## Effective hole mass and elastic constant C12 of crystals that contain iodine

Here you will find calculated values of the effective hole mass and elastic constant C12 for 8 crystals that contain iodine. The calculations were done with rVV10 in the unnamed plane-wave code.

| crystal | hole mass (mₑ) | C12 (GPa) |
|---|---|---|
| PTeI (P3m1) | 0.3 | 20.3 |
| HgI2 (P4_2/nmc) | 0.4 | 7.9 |
| AsTeI (P3m1) | 0.4 | 18.3 |
| CdI2 (P4_2/nmc) | 0.6 | 6.7 |
| SnPb2I6 (P-3m1) | 0.7 | 10.8 |
| Sn3I5Br (P3m1) | 0.8 | 12.7 |
| GeSn3I8 (R-3m) | 0.8 | 12.4 |
| Pb3I5Br (P3m1) | 0.8 | 12.8 |

Among the crystals, 3 contain tin. Their mean effective hole mass is 0.8 mₑ, compared with 0.5 mₑ for the others. In this table, the elastic constant C12 and the effective hole mass show no clear relation to each other.